Comparison of outward shift of the neighbours and maximum shift of a host atom across oxygen vacancies

The table below lists the outward shift of the neighbours and maximum shift of a host atom of 10 oxygen vacancies, as calculated with PET-OMAD-S in UPET.

| crystal | crystal structure | defect | mean outward shift of neighbours (Å) | max. shift of a host atom (Å) |
|---|---|---|---|---|
| IrWO6 | P4/mmm | O vacancy (next to 2 Ir), cell of 31 atoms | 0.2 | 0.16 |
| ReWO6 | P4/mmm | O vacancy (next to 2 W), cell of 31 atoms | 0.1 | 0.13 |
| SrW4O12 | Im-3m | O vacancy, cell of 33 atoms | 0.1 | 0.08 |
| Ta2O5 | Cmmm | O vacancy (site 1 of 3), cell of 27 atoms | 0.0 | 0.14 |
| Y2Ti2O7 | Fd-3m | O vacancy (next to 4 Y), cell of 43 atoms | 0.0 | 0.09 |
| MgZn3O4 | Pm-3m | O vacancy (next to 6 Zn), cell of 31 atoms | -0.1 | 0.06 |
| CaWO4 | I4_1/a | O vacancy, cell of 23 atoms | -0.1 | 0.16 |
| RuO2 | P4_2/mnm | O vacancy, cell of 23 atoms | -0.1 | 0.11 |
| SnO2 | P4_2/mnm | O vacancy, cell of 23 atoms | -0.1 | 0.10 |
| SiO2 | P6_322 | O vacancy (site 1 of 2), cell of 35 atoms | -0.3 | 0.65 |

When the outward shift of the neighbours is compared with the maximum shift of a host atom, no consistent pattern is found for these crystals. The maximum shift of a host atom ranges from 0.06 Å for the O vacancy in MgZn3O4 to 0.65 Å for the O vacancy in SiO2.